PBE calculations performed in VASP provide the density and volume per atom of the 17 crystals that contain aluminium collected here. Unlike the other columns, the mean atomic mass is determined by the formula alone and was not calculated.

```
crystal    structure  mean atomic mass (u)  density (g/cm³)  volume per atom (Å³)
AlSn4          Pm-3m                   100              5.5                  30.1
Al2Ga3Sb3      P-6m2                    79              5.4                  24.1
ZrAl         WC type                    59              4.9                  20.1
Al2Ga3Sb3       P3m1                    79              4.6                  28.2
Al3NiSn       P4/mmm                    52              4.5                  18.9
Al3InSb4          P1                    85              4.5                  31.7
NbAl2         I4/mcm                    49              4.2                  19.4
AlAs5         P4/mmm                    67              4.1                  26.8
Mn2Al2Cu      P6/mmm                    45              4.0                  18.8
Al5InAs6        P3m1                    58              4.0                  24.5
Al2BAs3         P3m1                    48              3.9                  20.4
ZrAl3B3N          P1                    27              3.7                  12.1
AlN2            Pnnm                    18              3.5                   8.6
Sr2AlO          P6mm                    55              3.5                  25.7
Al2Cl         P4/nmm                    30              2.5                  19.8
Al5Rh         P6/mmm                    40              2.3                  28.8
NaAl2O3         P4mm                    21              2.2                  15.6
```

Density and mean atomic mass are positively correlated in this set: crystals whose density is higher mostly have a higher mean atomic mass. The trend does not hold for Mn2Al2Cu and Sr2AlO. Although the density of Mn2Al2Cu, 4.0 g/cm³, is higher than that of Sr2AlO, 3.5 g/cm³, the mean atomic mass of Mn2Al2Cu (45 u) is lower than that of Sr2AlO (55 u). Compared with Mn2Al2Cu, Sr2AlO has heavier atoms and yet a lower density. Its atoms take up more room (25.7 Å³ against 18.8 Å³ per atom), and because density equals mean atomic mass over volume per atom, this fully accounts for the result. A further deviation concerns ZrAl. Its density is higher than that of Al3InSb4 (4.9 g/cm³ against 4.5 g/cm³), but its mean atomic mass is nevertheless lower, at 59 u compared with 85 u for Al3InSb4. The lower density of Al3InSb4 compared with ZrAl, despite its heavier atoms, follows from its volume per atom of 31.7 Å³, against 20.1 Å³. Density being mean atomic mass over volume per atom, no other factor is involved.